## Films that contain zinc: band gap, ionisation energy and electron affinity

This table gathers the band gap, ionisation energy and electron affinity of 14 films that contain zinc, all computed at the WC level with SIESTA 5.4.2. The crystal structures used here had previously been relaxed with PBEsol.

| crystal | crystal structure | film | band gap (eV) | ionisation energy (eV) | electron affinity (eV) |
|---|---|---|---|---|---|
| ZnSiO3(001) | C2/m | 11.0 Å | 3.04 | 7.69 | 4.7 |
| TiZnO3(0001) | R-3 | 9.2 Å | 3.21 | 6.52 | 3.3 |
| MgZn2O3(100) | Cmc2_1 | 4.9 Å | 2.46 | 6.32 | 3.9 |
| ZnBe3Se2S2(11-20) | R3m | 5.4 Å | 1.71 | 6.12 | 4.4 |
| Mg2Zn3S5(11-20) | R3m | 5.8 Å | 3.10 | 6.11 | 3.0 |
| ZnCd2SeS2(100) | Imm2 | 4.1 Å | 2.50 | 5.99 | 3.5 |
| ZnCd3Se3S(010) | Cm | 8.3 Å | 1.92 | 5.97 | 4.1 |
| Mg3ZnO4(10-10) | – | 12 Å, Zn at the surface | 2.36 | 5.79 | 3.4 |
| ZnO(100) | P4_2/mnm | 11.1 Å | 1.23 | 5.54 | 4.3 |
| ZnCd2Te2Se(11-20) | P3m1 | 8.8 Å | 1.60 | 5.35 | 3.8 |
| ZnHg3Te2Se2(010) | Cm | 8.7 Å | 1.09 | 5.13 | 4.0 |
| ZnCdHgTe3(010) | Imm2 | 9.0 Å | 1.39 | 5.12 | 3.7 |
| Mg3Zn2O5(110) | I4/mmm | 6.4 Å | 2.01 | 4.60 | 2.6 |
| ZnSb(010) | Pbca | 3.8 Å | 1.04 | 4.56 | 3.5 |

Crystals with a larger band gap tend, on the whole, to have a higher ionisation energy as well. The trend fails for Mg3Zn2O5(110) against ZnO(100): Mg3Zn2O5(110) leads in band gap (2.01 eV against 1.23 eV), but its ionisation energy is lower (4.60 eV against 5.54 eV).